We ran rSCAN calculations in VASP 6.6.1 for 13 crystals of two elements. The table shows the resulting maximum zone-centre phonon frequency without LO shift and mean nearest-neighbour distance.

| crystal | structure | max. phonon at Γ, no LO shift (cm⁻¹) | mean nearest-neighbour distance (Å) |
|---|---|---|---|
| MgC2 | I4/mmm | 1950.5 | 1.56 |
| GeO2 | P4_2/mnm | 871.7 | 1.89 |
| WO3 | ReO3 type | 588.4 | 1.90 |
| NiSi2 | fluorite | 330.4 | 2.33 |
| CaF2 | fluorite | 331.7 | 2.35 |
| RuSi2 | fluorite | 260.5 | 2.44 |
| AlCo | CsCl type | 346.1 | 2.44 |
| NbP | I4_1md | 389.9 | 2.54 |
| InP | wurtzite | 331.0 | 2.55 |
| NbAs | I4_1md | 268.0 | 2.63 |
| InAs | zinc blende | 206.3 | 2.65 |
| HfRu | CsCl type | 168.2 | 2.79 |
| HfPt | CsCl type | 100.8 | 2.86 |

Crystals with a higher maximum zone-centre phonon frequency without LO shift tend to have a smaller mean nearest-neighbour distance. Compare NbP (maximum zone-centre phonon frequency without LO shift 389.9 cm⁻¹, mean nearest-neighbour distance 2.54 Å) with NiSi2 (maximum zone-centre phonon frequency without LO shift 330.4 cm⁻¹, mean nearest-neighbour distance 2.33 Å). NbP has the higher maximum zone-centre phonon frequency without LO shift, yet the larger mean nearest-neighbour distance. MgC2 has the highest maximum zone-centre phonon frequency without LO shift in the table, with 1950.5 cm⁻¹. HfPt has the lowest maximum zone-centre phonon frequency without LO shift, with 100.8 cm⁻¹.